# Band gap, ionisation energy and electron affinity of selected films that contain oxygen

Below, 6 films that contain oxygen with their band gap, ionisation energy and electron affinity, each value calculated at the rVV10 level in VASP. Geometries come from an earlier relaxation with r2SCAN.

| crystal | crystal structure | film | band gap (eV) | ionisation energy (eV) | electron affinity (eV) |
|---|---|---|---|---|---|
| SrSO3(010) | P2_1/m | 10.5 Å | 4.00 | 5.94 | 1.93 |
| LiInO2(110) | I4_1/amd | 7.7 Å | 1.27 | 5.38 | 4.11 |
| In2O3(0001) | R-3c | 12.1 Å | 1.19 | 6.33 | 5.14 |
| ThGeO4(110) | I4_1/amd | 12.8 Å | 3.37 | 7.17 | 3.80 |
| Ba2SnPbO6(100) | I4/m | 8.9 Å | 0.46 | 6.01 | 5.55 |
| HfTiO4(010) | P2_12_12 | 7.6 Å | 2.53 | 6.63 | 4.10 |

- The highest ionisation energy in the table belongs to ThGeO4(110) (7.17 eV), the lowest to LiInO2(110) (5.38 eV).
- In this set, ionisation energy does not follow electron affinity in any clear way.
- The electron affinity of LiInO2(110) (4.11 eV) is close to that of HfTiO4(010) (4.10 eV). Their ionisation energy values, 5.38 eV and 6.63 eV, are not.